**Elastic constant C13, formation energy and elastic constant C33 in crystals of three elements**

Here are 11 crystals of three elements, each with its elastic constant C13, formation energy and elastic constant C33. None of these numbers is measured. They come from PBEsol calculations that I ran in VASP.

| crystal | C13 (GPa) | formation energy (eV/atom) | C33 (GPa) |
|---|---|---|---|
| SrGa2H2 (P-3m1) | 19.33 | -0.4718 | 68.40 |
| In4AsP3 (R3m) | 36.17 | -0.1956 | 119.04 |
| HfTa2C3 (P-3m1) | 188.36 | -0.8239 | 561.37 |
| ZrSiC2 (P4/mmm) | 109.58 | 0.1969 | 337.13 |
| KTlCl2 (P-3m1) | 15.97 | -1.4491 | 37.99 |
| Zr2RuB (P6_3/mmc) | 138.58 | -0.2302 | 286.56 |
| GaInN2 (P-4m2) | 130.17 | -0.2736 | 220.03 |
| Mg2ZnTe3 (I-4m2) | 34.18 | -0.6664 | 54.43 |
| AlAuS2 (R-3m) | 55.58 | -0.7441 | 352.13 |
| NbNO5 (P4/nmm) | 78.51 | -1.2304 | 186.01 |
| Al2CO (R-3m) | 84.74 | -1.3175 | 406.41 |

The elastic constants C13 range from 15.97 GPa for KTlCl2 up to 188.36 GPa for HfTa2C3. I see a general tendency for the elastic constant C33 to be higher when the elastic constant C13 is higher. It is a tendency, not a law. Zr2RuB and Al2CO break the pattern. With 138.58 GPa, Zr2RuB has the higher elastic constant C13 (against 84.74 GPa for Al2CO), while its elastic constant C33 of 286.56 GPa is lower than the 406.41 GPa of Al2CO. A second exception involves GaInN2 and AlAuS2: GaInN2 has the higher elastic constant C13 (130.17 GPa against 55.58 GPa), yet its elastic constant C33 of 220.03 GPa is lower than the 352.13 GPa of AlAuS2.